**Crystals of space group Cm: effective hole mass and minimum direct gap**

For 8 crystals of space group Cm I computed the effective hole mass and minimum direct gap using r2SCAN+rVV10 as implemented in VASP. The values are collected below. The geometries come from an earlier relaxation with r2SCAN+D3(BJ).

| crystal | hole mass (mₑ) | minimum direct gap (eV) |
|---|---|---|
| In8Se5S3 | 0.274 | 1.00 |
| Bi4TeSe5 | 0.336 | 0.53 |
| Ga8Se5S3 | 0.380 | 1.68 |
| Al4Se3S | 0.543 | 1.81 |
| Sc4Bi2Te8Se | 0.458 | 0.89 |
| ZrHfSe3S | 0.299 | 0.77 |
| Al8Se5S3 | 0.584 | 1.71 |
| Bi2Sb4Te8Se | 0.154 | 0.45 |

The effective hole mass ranges from 0.154 mₑ for Bi2Sb4Te8Se to 0.584 mₑ for Al8Se5S3. Where the minimum direct gap is larger, the effective hole mass tends to be larger too, with some exceptions.

In8Se5S3 does not fit this: its minimum direct gap is larger than that of Bi4TeSe5 (1.00 eV against 0.53 eV), yet its effective hole mass is smaller (0.274 mₑ against 0.336 mₑ). I find the effective hole mass decreasing at every step of the series Al8Se5S3 0.584 mₑ, Ga8Se5S3 0.380 mₑ, In8Se5S3 0.274 mₑ.